This table holds density of states near the Fermi level, distance to the site's neighbours and change in volume per atom for 16 point defects in crystals that contain niobium. The calculations used PBEsol as implemented in VASP.

| crystal | crystal structure | defect | DOS within 0.4 eV of the Fermi level (states/eV per atom) | mean distance to neighbours (Å) | change in volume (%) |
|---|---|---|---|---|---|
| NbP | WC type | 5.56% Cr, +1.5% biaxial strain in the (0001) plane | 0.34 | 2.449 | -0.8 |
| Ta2NbC3 | P-3m1 | Mo-doped, cell of 24 atoms | 0.33 | 2.221 | -0.6 |
| TaNbN2 | P3m1 | 16.7% Mo | 0.25 | 2.165 | -0.5 |
| ZrNb2 | cubic Laves | 12.5% Hf | 1.55 | 3.239 | -0.2 |
| NbSi2 | P6_222 | 16.7% Ta | 0.33 | 2.694 | -0.1 |
| Nb3Al | Pm-3n | Ta-doped, cell of 32 atoms | 1.25 | 2.979 | 0.1 |
| TaNbSi2 | Pmm2 | 6.25% Ga | 0.42 | 2.840 | 0.1 |
| Nb3W3C5 | Cm | 11.1% Sc | 0.38 | 2.202 | 0.1 |
| Nb2SnC | P6_3/mmc | 12.5% Sb | 0.49 | 3.089 | 0.1 |
| NbMo2 | P-3m1 | 16.7% Ta | 0.56 | 2.755 | 0.1 |
| Nb4NiSi | P4/mcc | Pt-doped, cell of 24 atoms | 0.86 | 2.637 | 1.7 |
| Nb2CS | P6_3/mmc | Te-doped, cell of 32 atoms | 0.45 | 2.750 | 2.3 |
| TaNb2WO8 | Cmm2 | 25% Sb | 0.36 | 2.265 | 3.2 |
| TiTaNbC3 | P3m1 | 8.33% P | 0.34 | 2.368 | 3.8 |
| TaNb2N3 | Amm2 | 16.7% S | 0.19 | 2.344 | 7.4 |
| Ti3Nb2N5 | I4/mmm | 20% P | 0.44 | 2.498 | 15.0 |

- The density of states near the Fermi level and the distance to the site's neighbours mostly go together: a higher density of states near the Fermi level usually means a larger distance to the site's neighbours.
- Nb3W3C5 with 11.1% Sc and NbSi2 with 16.7% Ta break the trend. With 0.38 states/eV per atom, the density of states near the Fermi level of Nb3W3C5 with 11.1% Sc is higher than the 0.33 states/eV per atom of NbSi2 with 16.7% Ta. The distance to the site's neighbours of Nb3W3C5 with 11.1% Sc is smaller, though: 2.202 Å against 2.694 Å.
- A further case is Pt-doped Nb4NiSi against TaNbSi2 with 6.25% Ga. With 0.86 states/eV per atom, Pt-doped Nb4NiSi's density of states near the Fermi level is higher than the 0.42 states/eV per atom of TaNbSi2 with 6.25% Ga. Even so, Pt-doped Nb4NiSi's distance to the site's neighbours of 2.637 Å is smaller than the 2.840 Å of TaNbSi2 with 6.25% Ga.
- For the 6 crystals that contain tantalum, the density of states near the Fermi level averages 0.32 states/eV per atom. The remaining crystals average 0.67 states/eV per atom.